# Table of crystals of space group R3m that contain iridium with densities of states near the Fermi level

This table holds densities of states near the Fermi level of 6 crystals of space group R3m that contain iridium. None of it is measured. I calculated everything with r2SCAN in VASP. The structures were relaxed beforehand with PBE. The mean atomic mass is not a calculated result. It follows from the formula.

| crystal | mean atomic mass (u) | DOS within 0.2 eV of the Fermi level (states/eV per atom) |
|---|---|---|
| AlNiCuIr | 85.36 | 0.7 |
| MgIrAs2 | 91.59 | 0.5 |
| AlNiIrRu | 94.74 | 1.1 |
| AlNiRhIr | 95.20 | 1.3 |
| Ni3IrSn4 | 105.39 | 0.4 |
| AlNiPtIr | 118.24 | 0.9 |

The density of states near the Fermi level and the mean atomic mass show no clear connection here.